# Young's modulus, volume per atom, Poisson's ratio and longitudinal speed of sound of crystals of space group Cmmm

For 19 crystals of space group Cmmm, we calculated Young's modulus, volume per atom, Poisson's ratio and longitudinal speed of sound with SevenNet-0 in SevenNet. The results are in the table.

\begin{tabular}{lrrrr}
\hline
crystal & Young's modulus (GPa) & volume per atom (Å³) & Poisson's ratio & longitudinal speed of sound (km/s) \\
\hline
VGeO4 & 209.24 & 10.053 & 0.3381 & 7.9 \\
Mg3CdH8 & 46.26 & 10.208 & 0.3218 & 5.0 \\
Hf3NbO8 & 256.20 & 10.864 & 0.3135 & 6.1 \\
Mn2Ni9Pt & 162.95 & 11.497 & 0.3585 & 5.2 \\
CoCu3 & 123.58 & 11.649 & 0.3599 & 4.8 \\
FeCoF4 & 64.68 & 12.538 & 0.3876 & 5.5 \\
Fe2NiPt & 148.80 & 12.576 & 0.2776 & 4.0 \\
HfNbO4 & 167.54 & 12.592 & 0.3653 & 6.3 \\
RbTa2O5 & 217.36 & 13.146 & 0.2790 & 5.8 \\
ZrHfCo4Si4 & 150.58 & 13.485 & 0.3558 & 5.7 \\
V5Au & 87.76 & 14.267 & 0.4227 & 5.1 \\
TiMo & 99.82 & 16.055 & 0.4054 & 5.5 \\
YbPd4Pt & 121.39 & 18.222 & 0.3458 & 4.0 \\
YbPd3Pt2 & 129.75 & 18.256 & 0.3494 & 3.9 \\
Bi4TeSeO4 & 77.44 & 19.917 & 0.3168 & 3.4 \\
In2CuAu & 38.08 & 21.511 & 0.4116 & 3.1 \\
Sr2Ca4GeSnO2 & 71.45 & 23.761 & 0.2631 & 4.7 \\
MgSn3 & 8.29 & 26.177 & 0.4660 & 2.7 \\
Na2PrTe2F & 38.86 & 31.962 & 0.2780 & 3.5 \\
\hline
\end{tabular}

Crystals with a higher longitudinal speed of sound mostly have a higher Young's modulus as well. FeCoF4 is an exception. Its longitudinal speed of sound is higher than that of Fe2NiPt (5.5 km/s against 4.0 km/s), but its Young's modulus is lower (64.68 GPa against 148.80 GPa). For the 3 crystals that contain hafnium, the Young's modulus averages 191.44 GPa. The remaining crystals average 102.86 GPa.